# Crystals that contain silicon: elastic constant C11, Debye temperature and elastic constant C13

The table lists the elastic constant C11, Debye temperature and elastic constant C13 of 12 crystals that contain silicon, calculated with MACE-MPA-0 in MACE 0.3.16.

| crystal | C11 (GPa) | elastic Debye temperature (K) | C13 (GPa) |
|---|---|---|---|
| Zr3Ta2Si3 (P6_3/mcm) | 313.5 | 407.4 | 72 |
| ZrVSiC (P4/mmm) | 265.3 | 474.4 | 29 |
| Ni7Si4 (P-6m2) | 298.3 | 441.2 | 89 |
| NiPt3Si4 (I4mm) | 278.0 | 340.6 | 138 |
| NiSiBi2O6 (R3) | 244.8 | 394.6 | 56 |
| TaVWSi6 (I4mm) | 346.8 | 582.7 | 120 |
| ScCo4Si (P-6m2) | 236.2 | 448.5 | 125 |
| Si13Ge (R3m) | 161.0 | 528.4 | 41 |
| HfCo6Si3Ge3 (P-6m2) | 323.6 | 498.0 | 118 |
| W2Si3Ge (P4mm) | 478.9 | 565.8 | 145 |
| Si6SnPb (R3m) | 99.5 | 272.0 | 37 |
| RbScSiO4 (P6_3) | 67.8 | 352.9 | 18 |

The table shows a tendency for the elastic constant C13 to rise with the elastic constant C11. Contrary to this tendency, the elastic constant C13 of Zr3Ta2Si3 (72 GPa) is lower than that of ScCo4Si (125 GPa), even though the elastic constant C11 of Zr3Ta2Si3 (313.5 GPa) is higher than that of ScCo4Si (236.2 GPa). Of the crystals listed, W2Si3Ge has the highest elastic constant C11 (478.9 GPa) and RbScSiO4 the lowest (67.8 GPa). The calculations do not indicate which of these crystals can actually be made, and certain of them have been described only in theory.